## Worked example on crystals that contain silicon: mean nearest-neighbour distance and density

Using UPET with PET-OMAD-S, the mean nearest-neighbour distance and density were calculated for each of 14 crystals that contain silicon, and the table records the results.

```
crystal,structure,mean nearest-neighbour distance (Å),density (g/cm³)
ZrVSi4,F222,2.5588,4.9
TiSi,I-4m2,2.4949,4.1
Si7Sn5,Cm,2.4759,4.3
Si3Pb,P-3m1,2.4329,5.0
Si5Sn,P3m1,2.3852,3.2
NiPtSi4,P4/mmm,2.3822,7.0
Si13Ge,Cm,2.3537,2.6
Fe2Si5,P4/mmm,2.3449,4.6
Ni2PdRuSi4,Pm,2.3375,7.0
PtSi,zinc blende,2.3245,9.6
Si5Ge7P16,P1,2.2829,3.4
Si5SnC6,P3m1,1.9012,4.1
BaSrCaMgSi2O8,P3m1,1.8364,4.4
HfSi3O8,P2/m,1.8130,6.0
```

The largest mean nearest-neighbour distance in the table belonged to ZrVSi4, at 2.5588 Å, while HfSi3O8 had the smallest mean nearest-neighbour distance, at 1.8130 Å. Sorting the crystals by mean nearest-neighbour distance left their density values in no recognisable order. A useful comparison was that of Si5Sn with NiPtSi4. Their mean nearest-neighbour distances of 2.3852 Å and 2.3822 Å were almost equal, while their densities of 3.2 g/cm³ and 7.0 g/cm³ were not.